**The minimum direct gaps of crystals that contain carbon**

Here are the minimum direct gaps I calculated for 8 crystals that contain carbon, using LDA as implemented in Elk 10.4.9. For the structures, I took the ones previously relaxed with r2SCAN+rVV10. The mean atomic mass is listed only for reference, since it follows from the formula rather than from the calculations.

```
crystal,structure,minimum direct gap (eV),mean atomic mass (u)
HC,P-3m1,3.45,6.5
GeSiC2,P-6m2,1.63,31.2
SiC,P-6m2,1.93,20.0
CS2,rutile,2.73,25.4
GeC,P6_3/mmc,0.55,42.3
Se2C,Pa-3,2.39,56.7
Se2C,rutile,2.10,56.7
Se2C,Cmce,1.95,56.7
```

As far as this table goes, the mean atomic mass shows no clear dependence on the minimum direct gap. A similar minimum direct gap does not guarantee a similar mean atomic mass: SiC and Se2C (Cmce) have minimum direct gaps of 1.93 eV and 1.95 eV but mean atomic masses of 20.0 u and 56.7 u. No crystal in the table has a minimum direct gap above that of HC, which is 3.45 eV, or below that of GeC, which is 0.55 eV.